# Calculated band gaps of crystals that contain magnesium

The following table holds calculated band gaps for 8 crystals that contain magnesium. The calculations used PBEsol and were run in VASP. Before these calculations, the structures were relaxed with PBE. The mean atomic mass requires no calculation of the crystal. It follows from the formula alone.

```json
[
  {"crystal": "MgScBiSb", "structure": "P4/nmm", "band gap (eV)": 0.0, "mean atomic mass (u)": 100.00},
  {"crystal": "CaMgPt3O8", "structure": "R3m", "band gap (eV)": 1.3, "mean atomic mass (u)": 59.82},
  {"crystal": "MgVPBr", "structure": "P4/mmm", "band gap (eV)": 0.0, "mean atomic mass (u)": 46.53},
  {"crystal": "CaMg2HgO4", "structure": "R3m", "band gap (eV)": 1.2, "mean atomic mass (u)": 44.16},
  {"crystal": "MgZn2S3", "structure": "P3m1", "band gap (eV)": 2.1, "mean atomic mass (u)": 41.87},
  {"crystal": "MgCuPCl", "structure": "I-4m2", "band gap (eV)": 0.0, "mean atomic mass (u)": 38.57},
  {"crystal": "MgSnO3", "structure": "R-3", "band gap (eV)": 2.5, "mean atomic mass (u)": 38.20},
  {"crystal": "Mg3SeS2", "structure": "P3m1", "band gap (eV)": 2.5, "mean atomic mass (u)": 36.00}
]
```

Although the mean atomic mass of MgCuPCl (38.57 u) is close to that of MgSnO3 (38.20 u), their band gaps differ clearly, at 0.0 eV and 2.5 eV. On the whole, a higher mean atomic mass goes with a smaller band gap. Compare CaMgPt3O8 and MgCuPCl: the first has the higher mean atomic mass, 59.82 u against 38.57 u, but its band gap is larger, 1.3 eV against 0.0 eV.